For 10 films with (001) faces, the table reports the mean nearest-neighbour distance and surface energy, computed at the PET-MAD-S 1.6 level in UPET.

| crystal | crystal structure | film | mean nearest-neighbour distance (Å) | surface energy (J/m²) |
|---|---|---|---|---|
| HfMoSi(001) | Pnma | 4.1 Å | 2.59 | 2.693 |
| Al2O3(001) | C2/m | 10.9 Å | 1.76 | 1.712 |
| Ag2Pd(001) | Immm | 13.0 Å | 2.80 | 1.184 |
| TiNbN2(001) | I4_1/amd | 6.4 Å | 2.09 | 1.065 |
| Ag(001) | fcc | 12.2 Å | 2.88 | 1.038 |
| LaAs2(001) | P2_1/c | 20.3 Å | 2.67 | 0.999 |
| MgWO4(001) | P2/c | 4.9 Å | 1.80 | 0.933 |
| IrS2(001) | Pa-3 | 5.7 Å | 2.30 | 0.651 |
| SnTeS(001) | F-43m | 11.3 Å | 2.67 | 0.232 |
| SnF2(001) | P2_12_12_1 | 16.3 Å | 2.07 | 0.153 |

Within the table, the mean nearest-neighbour distance is largest for Ag(001), at 2.88 Å, and smallest for Al2O3(001), at 1.76 Å. The mean nearest-neighbour distance does not follow the surface energy in any evident way within this set.